The 11 point defects in crystals that contain silicon in this table are compared by density of states near the Fermi level and defect formation energy. The calculations used PBEsol and were run in VASP.

| crystal | crystal structure | defect | DOS within 0.4 eV of the Fermi level (states/eV per atom) | defect formation energy (eV) |
|---|---|---|---|---|
| Co3Si2 | P-6m2 | Co vacancy (next to 5 Co and 6 Si), cell of 29 atoms | 1.00 | 1.7 |
| Ti3CoNi4Si4 | Pm | Ni vacancy (site 4 of 4), cell of 23 atoms | 0.78 | 2.5 |
| LaNi2Si | R-3m | Si vacancy, cell of 31 atoms | 0.75 | 3.6 |
| MnSi | P2_13 | Si-on-Mn antisite, cell of 32 atoms | 0.74 | 2.7 |
| TiTaSiGe | Pmm2 | Ti-on-Ta antisite, cell of 32 atoms | 0.53 | −0.6 |
| MoSiC2 | R3m | C-on-Mo antisite, cell of 28 atoms | 0.42 | 2.0 |
| MgSiAs2 | R-3m | Mg vacancy, cell of 51 atoms | 0.41 | 1.6 |
| Ti3TaSi8 | Cm | C interstitial, cell of 25 atoms | 0.37 | 2.5 |
| Ti2WSi6 | C222 | Ti-on-W antisite, cell of 36 atoms | 0.30 | −0.6 |
| HfTiSi4 | P2_1/m | Hf vacancy, cell of 23 atoms | 0.30 | 3.4 |
| CoNi4Si10 | Immm | Ni vacancy (site 1 of 2), cell of 29 atoms | 0.27 | 2.6 |

Of the crystals listed, the Co vacancy in Co3Si2 has the highest density of states near the Fermi level, 1.00 states/eV per atom, and the Ni vacancy in CoNi4Si10 has the lowest, 0.27 states/eV per atom. Knowing the density of states near the Fermi level of a crystal in this table does not allow a useful estimate of its defect formation energy. The defects are neutral, and their energies refer to atoms exchanged with the pure elements.